The table below lists the Fermi velocity and net spin moment per atom of 10 crystals of space group Pmmm, calculated with WC in FLEUR. All calculations start from structures relaxed beforehand with PBE.

```
crystal	mean Fermi velocity (×10⁵ m/s)	net moment per atom (μB)
Ni2CuIr	2.0	0.124
CoCuAgPt	2.3	0.539
Ni2PdPt	2.5	0.536
MnCoNiPd	2.5	1.475
MnFeNiPd	2.9	1.847
MnCoPd2	3.1	1.583
MnFePdPt	3.1	1.873
MnFeCoPt	3.4	2.154
FeCoNiPt	3.4	1.401
Fe2PdPt	4.3	1.659
```

Of all entries, Fe2PdPt shows the highest Fermi velocity and Ni2CuIr the lowest, with values of 4.3 ×10⁵ m/s and 2.0 ×10⁵ m/s. The table shows a tendency for the net spin moment per atom to be larger in crystals whose Fermi velocity is higher. FeCoNiPt and MnFeNiPd run against this tendency. FeCoNiPt has the higher Fermi velocity of the two (3.4 ×10⁵ m/s and 2.9 ×10⁵ m/s), while its net spin moment per atom is smaller (1.401 μB and 1.847 μB). The trend also fails for Fe2PdPt relative to MnFePdPt. Although the Fermi velocity of Fe2PdPt, at 4.3 ×10⁵ m/s, is higher than the 3.1 ×10⁵ m/s of MnFePdPt, the net spin moment per atom of Fe2PdPt is smaller, with 1.659 μB compared with 1.873 μB. The mean Fermi velocity is 3.4 ×10⁵ m/s among the 5 crystals that contain iron and 2.5 ×10⁵ m/s among the others.